### Calculated formation energy, effective electron mass, effective hole mass and density for crystals of four elements

This section reports calculated formation energy, effective electron mass, effective hole mass and density for 6 crystals of four elements. All values come from r2SCAN+D4 calculations carried out in the unnamed code.

```
crystal           formation energy (eV/atom)  electron mass (mₑ)  hole mass (mₑ)  density (g/cm³)
LaBiTeO2 (I4mm)                        -2.16               0.208           0.607              8.0
In6Te2SeS3 (Cm)                        -0.61               0.147           0.300              5.1
ZnGaCuS3 (Cm)                          -0.84               0.188           0.517              4.4
GaBAsN (P-6m2)                          0.08               0.112           0.112              4.0
RbLiIBr (R3m)                          -1.79               0.370           1.058              3.7
Al4TeSe2S (P3m1)                       -0.74               0.479           0.322              3.4
```

In terms of formation energy, GaBAsN (0.08 eV/atom) and LaBiTeO2 (-2.16 eV/atom) mark the two ends of the range. Taken as a whole, the table suggests that a lower formation energy usually accompanies a larger effective hole mass. An exception is RbLiIBr compared with LaBiTeO2: although the effective hole mass of RbLiIBr is larger (1.058 mₑ against 0.607 mₑ), its formation energy is higher (-1.79 eV/atom against -2.16 eV/atom).